The table below lists the change in volume per atom, distance to the site's neighbours, substitution energy and maximum gap near the Fermi level of 14 point defects in crystals that contain antimony, calculated with r2SCAN+rVV10 in the unnamed code.

```
crystal      crystal structure                      defect  change in volume (%)  mean distance to neighbours (Å)  substitution energy (eV)  max. gap near the Fermi level (eV)
NbGa2SbO8                   Cm  Sn-doped, cell of 48 atoms                  2.33                            2.051                     2.083                                2.59
Al8SbAs7                    C2  Zn-doped, cell of 32 atoms                 -0.22                            2.482                     1.280                                1.46
Sb2S3                     Pnma  Ge-doped, cell of 40 atoms                  1.74                            2.536                     1.768                                0.97
Sb2TeSe2                   R3m  Pb-doped, cell of 35 atoms                  0.37                            3.045                    -0.475                                0.56
Bi4Sb2Te9                 C2/m  Ge-doped, cell of 30 atoms                 -1.71                            3.040                     0.531                                0.52
Bi3SbTe6                   R3m  Ge-doped, cell of 40 atoms                 -1.73                            3.054                     0.829                                0.52
BiSb5Te6Se3                 Cm  Zn-doped, cell of 30 atoms                 -1.67                            2.935                     0.040                                0.49
BiSbTe2Se                   P1  Pb-doped, cell of 30 atoms                 -0.65                            3.101                    -0.073                                0.48
NaCdSb                    Pnma  Cu-doped, cell of 24 atoms                 -2.97                            2.722                     0.832                                0.42
SnSb2Te4                  R-3m  Se-doped, cell of 28 atoms                 -1.01                            2.820                    -0.111                                0.41
GeSb2Te3S                  R3m  Au-doped, cell of 28 atoms                 -0.14                            2.626                     0.517                                0.39
MgTiNi2Sb2               I-42d  Cu-doped, cell of 24 atoms                  0.86                            2.617                     1.371                                0.37
GeSb2Te4                   R3m   I-doped, cell of 28 atoms                  1.19                            3.194                     0.158                                0.26
Sn2Sb2Te4S               P-3m1  Se-doped, cell of 36 atoms                 -0.62                            3.052                    -0.269                                0.22
```

The substitution energy ranges from -0.475 eV for Pb-doped Sb2TeSe2 up to 2.083 eV for Sn-doped NbGa2SbO8. The table suggests that the distance to the site's neighbours generally runs against the substitution energy: crystals whose substitution energy is higher mostly have a distance to the site's neighbours that is smaller. The tendency does not hold for Ge-doped Bi3SbTe6 and Se-doped SnSb2Te4. With a higher substitution energy (0.829 eV against -0.111 eV), Ge-doped Bi3SbTe6 still has a larger distance to the site's neighbours (3.054 Å against 2.820 Å). Averaging over the 9 crystals that contain tellurium, we obtain a substitution energy of 0.127 eV, whereas the rest of the table gives 1.467 eV. We treat the defects as neutral, with energies that refer to exchanging atoms with the pure elements.